Calculated values of the effective electron mass and band gap for 11 crystals of space group I-4m2 are collected in the table. The calculations used mBJ in VASP 6.6.1. Structures were not relaxed with the method used here but earlier, with PBEsol.

\begin{tabular}{lrr}
\hline
crystal & electron mass (mₑ) & band gap (eV) \\
\hline
In3SbP2 & 0.1 & 0.72 \\
Cd2HgSe3 & 0.1 & 1.22 \\
AlIn2AsP2 & 0.1 & 1.78 \\
Zn2HgSe2S & 0.2 & 1.65 \\
ZnCd2Se3 & 0.2 & 2.12 \\
MgZn2Se2S & 0.2 & 3.41 \\
Zn4CdS5 & 0.3 & 3.37 \\
Si2SnC3 & 0.3 & 1.90 \\
SnSiO4 & 0.4 & 3.89 \\
ZrHfSiPbO8 & 1.1 & 3.41 \\
Zr2TiSiO8 & 1.9 & 4.55 \\
\hline
\end{tabular}

In most cases, a crystal with a larger effective electron mass also has a larger band gap. The tendency does not hold for Si2SnC3 and MgZn2Se2S: Si2SnC3 has the larger effective electron mass, 0.3 mₑ against 0.2 mₑ, but a smaller band gap, 1.90 eV against 3.41 eV. The band gap ranges from 0.72 eV for In3SbP2 to 4.55 eV for Zr2TiSiO8. Grouping the crystals helps here: the 3 that contain oxygen have a mean band gap of 3.95 eV, the rest a mean of 2.02 eV.